Density of states near the Fermi level and formation energy across crystals that contain carbon

Using Quantum ESPRESSO 7.5 at the PBEsol level, we have calculated the density of states near the Fermi level and formation energy of 19 crystals that contain carbon, and the table below sets them side by side. We should keep in mind that such calculations say nothing about whether every one of these crystals can be made. Some of them are known only on paper.

| crystal | DOS within 0.2 eV of the Fermi level (states/eV per atom) | formation energy (eV/atom) |
|---|---|---|
| SiSn3C6 (R3m) | 0.185 | 1.3764 |
| GeSn4C (P3m1) | 0.264 | 0.5259 |
| Nb2Si2C3 (I4/mmm) | 0.492 | 0.3453 |
| Si3Ge4C (Cm) | 0.136 | 0.2609 |
| Si4C (R3m) | 0.144 | 0.2541 |
| TiSiSnC (Pmn2_1) | 0.583 | 0.0890 |
| LiC6 (P6/mmm) | 0.156 | −0.0549 |
| Ta4WC5 (Immm) | 0.367 | −0.5188 |
| YPd2B2C (I4/mmm) | 0.431 | −0.5359 |
| ZrNb3WC5 (R3m) | 0.315 | −0.5476 |
| ZrTi2WC4 (R-3m) | 0.279 | −0.6844 |
| Ta2WCN2 (Amm2) | 0.085 | −0.9591 |
| Nb2V2CN3 (Cmmm) | 0.569 | −1.0244 |
| Sc2Hf3C4N (R3m) | 0.266 | −1.0469 |
| Zr2Hf3C4N (R3m) | 0.161 | −1.2119 |
| Zr4C3N (R-3m) | 0.167 | −1.2250 |
| Ti2CN (C2/m) | 0.319 | −1.4769 |
| Zr4TiC2N3 (I4/mmm) | 0.305 | −1.5394 |
| ZrHf3CN3 (Pm) | 0.265 | −1.6513 |

Of the crystals in the table, TiSiSnC has the highest density of states near the Fermi level, 0.583 states/eV per atom, and Ta2WCN2 the lowest, 0.085 states/eV per atom. Comparing the density of states near the Fermi level with the formation energy, we find no clear pattern connecting the two for these crystals. A similar density of states near the Fermi level does not guarantee a similar formation energy. For GeSn4C and Sc2Hf3C4N the density of states near the Fermi level is 0.264 states/eV per atom and 0.266 states/eV per atom, but the formation energy is 0.5259 eV/atom and −1.0469 eV/atom. Splitting the table into the 3 crystals that contain niobium and those that do not, we find mean values of the density of states near the Fermi level of 0.459 states/eV per atom and 0.257 states/eV per atom respectively.